## Band gap and effective electron mass calculated for crystals that contain niobium

The following table contains calculated values of band gap and effective electron mass for 9 crystals that contain niobium. The calculations were carried out in SIESTA with PBEsol. Before these calculations, the crystal structures had been relaxed with HSE06. Unlike the other values, the mean atomic mass is not a calculated result. It is taken from the formula.

| crystal | structure | mean atomic mass (u) | band gap (eV) | electron mass (mₑ) |
|---|---|---|---|---|
| Nb4Co4Si3Ge | P-43m | 64 | 0.82 | 0.2 |
| Nb4Co4SiGe3 | P-43m | 71 | 1.01 | 0.2 |
| K2TaNbO6 | R3m | 45 | 2.09 | 0.5 |
| BaSrScNbO6 | R3 | 46 | 2.84 | 0.6 |
| KNbO3 | R3m | 36 | 2.32 | 0.8 |
| NbTlO4 | P2/c | 60 | 2.17 | 0.9 |
| NbBiO4 | I4_1/a | 61 | 2.87 | 0.9 |
| ScNbO4 | I4_1/a | 34 | 3.36 | 1.7 |
| LuNbO4 | I4_1/a | 55 | 3.74 | 2.0 |

In general, the effective electron mass tends to be larger where the band gap is larger. This is a tendency, not a strict rule. The trend does not hold everywhere. Compared with NbTlO4, BaSrScNbO6 has a larger band gap (2.84 eV against 2.17 eV), but its effective electron mass is smaller (0.6 mₑ against 0.9 mₑ). Measured band gaps are usually larger than those calculated with PBEsol.